**Results for crystals of space group R-3: band gaps**

Collected below are the band gaps of 14 crystals of space group R-3, obtained from PBEsol calculations carried out with VASP. For the structures themselves, a prior relaxation with PBE was used. Only the mean atomic mass is independent of the calculations. It is obtained from the formula of each crystal.

```
crystal	band gap (eV)	mean atomic mass (u)
Li6TeO6	2.640	20
MgGeO3	3.582	29
Sr2LaRuO6	0.285	51
La2TiPbO6	2.117	63
La4Ti3O12	2.944	47
CoSnO3	0.000	45
LaTiO3	0.000	47
NaSbO3	2.520	39
Na2PdO6	0.000	28
La2HfPbO6	2.489	76
La2ZrPbO6	2.529	67
Li2TaSbO6	2.841	41
TiCoO3	0.000	31
Cr2Se3	0.000	68
```

The series La2TiPbO6 2.117 eV, La2ZrPbO6 2.529 eV, La2HfPbO6 2.489 eV descends one group of the periodic table, yet the band gap neither rises nor falls steadily along it. Ordering the crystals by mean atomic mass does not bring any clear order into their values of band gap. The crystals La2ZrPbO6 and Cr2Se3 have nearly the same mean atomic mass (67 u and 68 u), yet they differ clearly in band gap, with 2.529 eV and 0.000 eV. Band gaps calculated with PBEsol are usually smaller than measured ones.